Crystals of four elements, formation energy, shear modulus and volume per atom from calculation

We report calculated formation energy, shear modulus and volume per atom for 10 crystals of four elements. Calculations used MACE-MPA-0 in MACE 0.3.16. The mean atomic mass column is obtained from composition alone, not from the calculations.

| crystal | structure | formation energy (eV/atom) | shear modulus (GPa) | mean atomic mass (u) | volume per atom (Å³) |
|---|---|---|---|---|---|
| BaSrZr2O6 | Amm2 | -3.367 | 76 | 50 | 15.126 |
| Si2GeSnO8 | Cmmm | -2.198 | 142 | 31 | 9.539 |
| InTlB2O6 | R-3 | -1.960 | 54 | 44 | 11.424 |
| MgZr2As3Cl | P4/mmm | -0.927 | 35 | 67 | 22.329 |
| TiAlCuRh | F-43m | -0.636 | 46 | 60 | 14.144 |
| CoNiIr2Si4 | Pm | -0.615 | 88 | 77 | 13.349 |
| BeAg2SnSe4 | I-4 | -0.392 | 16 | 82 | 25.040 |
| AlIn2P2N | P3m1 | -0.167 | 34 | 55 | 20.784 |
| Si11GeSn2C2 | Cm | 0.278 | 30 | 40 | 19.074 |
| Hg2SiGeN4 | P3m1 | 0.380 | 50 | 70 | 13.370 |

- The highest shear modulus is found for Si2GeSnO8, the lowest shear modulus for BeAg2SnSe4.
- A larger volume per atom is mostly accompanied by a lower shear modulus.
- Compared with Hg2SiGeN4, BaSrZr2O6 has a larger volume per atom (15.126 Å³ against 13.370 Å³), while its shear modulus is higher (76 GPa against 50 GPa).
- The 3 crystals that contain oxygen have a mean shear modulus of 91 GPa, against 43 GPa for the remainder.